For 14 crystals that contain vanadium, the following table gives the net spin moments per atom as calculated with r2SCAN in VASP 6.6.1. The structures used here come from an earlier relaxation with PBE+U. The mean atomic mass is fixed by the formula, so it is not a calculated result like the rest.

```
crystal	structure	net moment per atom (μB)	mean atomic mass (u)
VMnO2F2	Ama2	1.00	29.3
CaVMn2O7	Pmmn	0.64	28.4
MgV2F8	I4/mmm	0.36	25.3
VSbO4	I4_1md	0.33	39.4
Li2V3InO8	C2/m	0.29	29.3
KVTeO4	P6_3	0.28	40.2
LaV5O12	R-3m	0.22	32.5
Na2VNi3O8	Pc	0.21	28.6
LiTi2VF11	C2/m	0.20	24.2
K2La2V3O10	I4/mmm	0.18	39.3
Mg2VAs2O9	I4cm	0.07	28.1
K3V3B2O12	P-62m	0.00	24.2
VCo3PO8	C2/m	0.00	29.7
VTl4HgO5	Cmcm	0.00	104.5
```

The 3 crystals that contain fluorine have a mean net spin moment per atom of 0.52 μB. The others average 0.20 μB. The mean atomic mass does not follow the net spin moment per atom in any obvious way across this set of crystals.

Keep in mind that these calculations say nothing about whether every crystal here can be made, and some are known only on paper.